## Table of distance to the site's neighbours and change in volume per atom: point defects in crystals that contain yttrium

The distance to the site's neighbours and change in volume per atom of 9 point defects in crystals that contain yttrium were computed with SevenNet 0.13.0, using SevenNet-0, and are shown in the following table.

```
crystal,crystal structure,defect,mean distance to neighbours (Å),change in volume (%)
YAlO3,P3m1,4.76% N,1.82,0.6
YAgO2,P6_3/mmc,"Mg-doped, +1.2% biaxial strain in the (0001) plane, cell of 32 atoms",1.89,-0.4
YTaO4,P2/c,"Sr-doped, cell of 24 atoms",2.59,5.3
YIn3N4,Pm-3m,"O-doped, cell of 32 atoms",2.44,0.9
PrYAl4,F-43m,25% Ge,2.83,-1.5
YAl2GaN4,P-42m,"Cd-doped, cell of 32 atoms",2.30,2.4
YB2,P6/mmm,6.25% C,1.87,-1.4
YNbO4,P2/c,12.5% N,2.00,1.6
YScTa2O8,P2,"W-doped, cell of 24 atoms",2.03,-0.1
```

The largest distance to the site's neighbours in the table belongs to PrYAl4 with 25% Ge, at 2.83 Å. The smallest belongs to YAlO3 with 4.76% N, at 1.82 Å. The change in volume per atom does not follow the distance to the site's neighbours in any clear way here.